# Calculated distance to the site's neighbours and change in volume per atom of point defects in crystals that contain antimony

Calculations with PBE in GPAW supply the distance to the site's neighbours and change in volume per atom of the 10 point defects in crystals that contain antimony gathered in the following table.

| crystal | crystal structure | defect | mean distance to neighbours (Å) | change in volume (%) |
|---|---|---|---|---|
| GaIn2Sb3 | Pm | 25% Pb | 3.0035 | 3.158 |
| AlGa3Sb4 | Pm | In-doped, cell of 32 atoms | 2.8225 | 1.258 |
| InSb | zinc blende | Sn-doped, cell of 32 atoms | 2.8173 | -0.041 |
| GaSb | zinc blende | Mg-doped, cell of 32 atoms | 2.7739 | 0.678 |
| AlInSbAs | Pmm2 | Cd-doped, cell of 32 atoms | 2.7370 | -0.321 |
| In2SbP | R3m | As-doped, cell of 28 atoms | 2.7235 | 0.753 |
| AlIn2Sb2As | P3m1 | 25% Mg | 2.7163 | -1.228 |
| Al4SbAsP2 | R3m | Te-doped, cell of 32 atoms | 2.7051 | -0.131 |
| AlGaBiSb | R3m | Se-doped, cell of 28 atoms | 2.6807 | -0.309 |
| Ga3Sb2As | P3m1 | Ge-doped, cell of 24 atoms | 2.5096 | -0.128 |

A larger change in volume per atom is, for the most part, accompanied by a larger distance to the site's neighbours. Against this tendency, Ge-doped Ga3Sb2As has a larger change in volume per atom than Cd-doped AlInSbAs (-0.128 % against -0.321 %) but a smaller distance to the site's neighbours (2.5096 Å against 2.7370 Å). In the comparison of As-doped In2SbP with Sn-doped InSb, the tendency is also broken. Here As-doped In2SbP shows the larger change in volume per atom, 0.753 % as opposed to -0.041 %, but a distance to the site's neighbours of 2.7235 Å that is smaller than the 2.8173 Å of Sn-doped InSb. Between AlIn2Sb2As with 25% Mg and GaIn2Sb3 with 25% Pb lies the full spread in change in volume per atom, from -1.228 % to 3.158 %.